For 9 crystals of two elements we collect here the maximum atomic spin moment, density of states near the Fermi level and degree of spin polarisation near the Fermi level, obtained from calculations with WC in FLEUR. These calculations start from structures previously relaxed with r2SCAN.

| crystal | structure | max. spin moment of an atom (μB) | DOS within 0.2 eV of the Fermi level (states/eV per atom) | degree of spin polarisation (%) |
|---|---|---|---|---|
| Fe2Ni | CdI2 type | 2.56 | 1.03 | 58.9 |
| FeSb | P6/mmm | 2.31 | 0.92 | 36.5 |
| InFe | P6/mmm | 2.16 | 0.75 | 48.7 |
| Fe7Co | Im-3m | 2.46 | 0.80 | 28.9 |
| CoNi | NiAs type | 1.70 | 1.03 | 69.6 |
| CoCu | CsCl type | 1.46 | 0.91 | 66.1 |
| MnIr | Cmmm | 3.22 | 0.94 | 13.1 |
| NiAu | R-3m | 0.46 | 1.32 | 67.3 |
| Co2Ni | CdI2 type | 1.67 | 0.97 | 67.0 |

As a rule, crystals with a higher degree of spin polarisation near the Fermi level tend to have a smaller maximum atomic spin moment, though the tendency is not strict. Compare Fe2Ni with FeSb. Although Fe2Ni has the higher degree of spin polarisation near the Fermi level (58.9 % versus 36.5 %), its maximum atomic spin moment of 2.56 μB is larger than that of FeSb, which is 2.31 μB. Another case is CoNi compared with CoCu. Although CoNi has a higher degree of spin polarisation near the Fermi level (69.6 % versus 66.1 %), its maximum atomic spin moment (1.70 μB) is larger than that of CoCu (1.46 μB). The maximum atomic spin moment spans a range from 0.46 μB for NiAu to 3.22 μB for MnIr.